**Crystals that contain cobalt: calculated net spin moment per atom and density of states near the Fermi level**

The following table contains calculated net spin moment per atom and density of states near the Fermi level for 6 crystals that contain cobalt. All calculations used PBE and were run in the unnamed code.

| crystal | net moment per atom (μB) | DOS within 0.2 eV of the Fermi level (states/eV per atom) |
|---|---|---|
| Co3Ni2Pd2 (R3m) | 1.0 | 1.310 |
| CoAg (R-3m) | 0.9 | 0.968 |
| TaCo2Ni (Pmm2) | 0.6 | 0.844 |
| Co3Ge2 (P-6m2) | 0.4 | 0.902 |
| ZrCoF6 (Fm-3m) | 0.4 | 0.903 |
| ScTaFeCo (P4mm) | 0.3 | 0.594 |

The values of density of states near the Fermi level span the interval between 0.594 states/eV per atom, for ScTaFeCo, and 1.310 states/eV per atom, for Co3Ni2Pd2. On the whole, the net spin moment per atom tends to be larger where the density of states near the Fermi level is higher. A comparison of ZrCoF6 and TaCo2Ni runs against this tendency. ZrCoF6 has the higher density of states near the Fermi level of the two (0.903 states/eV per atom against 0.844 states/eV per atom), while its net spin moment per atom (0.4 μB) is smaller than that of TaCo2Ni (0.6 μB).